Here we look at 10 films that contain magnesium. For each one, the table gives the surface energy, ionisation energy and minimum direct gap, calculated with PBE using the unnamed plane-wave code.

\begin{tabular}{lrrrrr}
\hline
crystal & crystal structure & film & surface energy (J/m²) & ionisation energy (eV) & minimum direct gap (eV) \\
\hline
Mg5TeSe3S(100) & Imm2 & 8.6 Å & 0.4 & 5.468 & 2.0 \\
MgCd3O4(010) & Cm & 5.3 Å & 0.8 & 5.699 & 1.2 \\
MgCdO2(10-10) & R-3m & 5.4 Å & 1.3 & 4.328 & 0.5 \\
MgZnO2(11-20) & P3m1 & 8.2 Å & 1.1 & 5.712 & 2.1 \\
MgGeP2(010) & Pna2\_1 & 16.3 Å & 0.6 & 5.443 & 1.6 \\
MgBe3O4(11-20) & P3m1 & 5.7 Å & 0.6 & 6.182 & 4.1 \\
MgTe(001) & rock salt & 9.0 Å & 0.3 & 5.037 & 1.2 \\
MgZn3Se2S2(11-20) & P3m1 & 8.0 Å & 0.3 & 5.974 & 2.3 \\
Mg2ZnCdO4(010) & Amm2 & 16.0 Å & 0.9 & 5.601 & 1.1 \\
Mg3HgSeS3(11-20) & P3m1 & 4.1 Å & 0.2 & 6.108 & 2.6 \\
\hline
\end{tabular}

Among these crystals, the minimum direct gap is largest for MgBe3O4(11-20), where it reaches 4.1 eV. It is smallest for MgCdO2(10-10), at 0.5 eV. As a rule, crystals with a larger minimum direct gap also have a higher ionisation energy, though the rule does not hold in every case. Mg5TeSe3S(100) does not follow this pattern. Its minimum direct gap of 2.0 eV is larger than the 1.2 eV of MgCd3O4(010), yet its ionisation energy, 5.468 eV, is lower than that of MgCd3O4(010) (5.699 eV). If we pick out the 3 crystals that contain cadmium, their mean minimum direct gap comes to 0.9 eV. The others have a mean minimum direct gap of 2.3 eV.